# Sheets that contain indium and their calculated mean nearest-neighbour distance, effective hole mass and ionisation energy

Calculated mean nearest-neighbour distance, effective hole mass and ionisation energy for 8 sheets that contain indium are given in the table. The calculations used r2SCAN+D3(BJ) as implemented in VASP.

| crystal | form | mean nearest-neighbour distance (Å) | hole mass (mₑ) | ionisation energy (eV) |
|---|---|---|---|---|
| GaInS3 | single layer | 2.329 | 0.8 | 7.103 |
| InS | single layer | 2.521 | 4.1 | 6.633 |
| In2SeS | single layer | 2.555 | 3.9 | 6.408 |
| AlIn2Se3 | single layer | 2.493 | 3.0 | 6.225 |
| InTe | single layer | 2.815 | 3.3 | 5.667 |
| InSe | 4 layers | 2.670 | 0.9 | 5.658 |
| InSbS | single layer | 2.621 | 1.1 | 5.547 |
| InSiTe3 | single layer | 2.569 | 0.3 | 5.479 |

The highest ionisation energy in the table belongs to GaInS3 (7.103 eV), and the lowest to InSiTe3 (5.479 eV). Crystals with a higher ionisation energy tend to have a smaller mean nearest-neighbour distance, although the trend is not strict. An exception is InTe: its ionisation energy (5.667 eV) is higher than that of InSiTe3 (5.479 eV), yet its mean nearest-neighbour distance (2.815 Å) is larger than that of InSiTe3 (2.569 Å). The 4 crystals that contain sulfur have a mean ionisation energy of 6.423 eV, against 5.757 eV for the others.